**Crystals of space group Imm2 that contain sulfur: formation energy and transverse speed of sound**

The table below lists the formation energy and transverse speed of sound of 8 crystals of space group Imm2 that contain sulfur, calculated with PBEsol in VASP.

```
crystal    formation energy (eV/atom)  transverse speed of sound (km/s)
Mg4CdSe4S                       −1.11                               2.1
Na5LiS3                         −1.09                               2.8
Zn3SeS2                         −0.76                               2.6
AlGaTeS2                        −0.71                               2.3
ZnCd2S3                         −0.68                               2.2
Cd3SeS2                         −0.60                               1.8
In2Se2S                         −0.49                               1.6
Hg3SeS2                         −0.18                               1.4
```

Of all entries, Hg3SeS2 has the lowest transverse speed of sound at 1.4 km/s, and Na5LiS3 the highest at 2.8 km/s. Crystals with a higher formation energy mostly have a lower transverse speed of sound.

For Zn3SeS2 (formation energy −0.76 eV/atom, transverse speed of sound 2.6 km/s) and Mg4CdSe4S (formation energy −1.11 eV/atom, transverse speed of sound 2.1 km/s), the tendency fails: the higher formation energy belongs to Zn3SeS2, yet its transverse speed of sound is higher. The 5 crystals that contain selenium have a mean transverse speed of sound of 1.9 km/s, and the others one of 2.4 km/s. The series Zn3SeS2 2.6 km/s, Cd3SeS2 1.8 km/s, Hg3SeS2 1.4 km/s replaces one element by the next heavier one in its group, and the transverse speed of sound decreases each time. Although their formation energies are close (−1.11 eV/atom for Mg4CdSe4S, −1.09 eV/atom for Na5LiS3), the transverse speeds of sound of Mg4CdSe4S and Na5LiS3 differ clearly: 2.1 km/s against 2.8 km/s.